Minimum optical phonon frequency, mean nearest-neighbour distance and elastic constant C33 for a set of crystals of three elements

This table gives calculated values of the minimum optical phonon frequency, mean nearest-neighbour distance and elastic constant C33 for 10 crystals of three elements. All values come from PBEsol calculations run in the unnamed plane-wave code.

```
crystal            min. optical phonon at Γ (cm⁻¹)  mean nearest-neighbour distance (Å)  C33 (GPa)
Ti2GaMo (P4/mmm)                             166.6                               2.7013     229.51
WGeC2 (P-4m2)                                134.6                               2.0202     332.63
LaFe2As2 (I4/mmm)                            124.2                               2.4665     102.13
Ti3Ru2Mo (P4/mmm)                            107.0                               2.6539     368.43
Sc3AuRu2 (P4/mmm)                             80.6                               2.7497     200.83
Cu3AgPt2 (P3m1)                               39.1                               2.5920     305.55
Sc3GaAs4 (P3m1)                               34.8                               2.5992     103.69
Ga7Sb6As (R3m)                                26.7                               2.6014     108.28
Hg3BN3 (P4/mmm)                               22.9                               1.9510     138.13
Ca3MgO4 (P4/mmm)                             -62.6                               2.2327     236.49
```

The minimum optical phonon frequency does not follow the elastic constant C33 in any clear way here. On average, the elastic constant C33 is 104.70 GPa for the 3 crystals that contain arsenic. For the remaining crystals it is 258.80 GPa. Look for negative values among the phonon frequencies below. Each one marks an imaginary frequency, and this means the structure is not stable as it stands.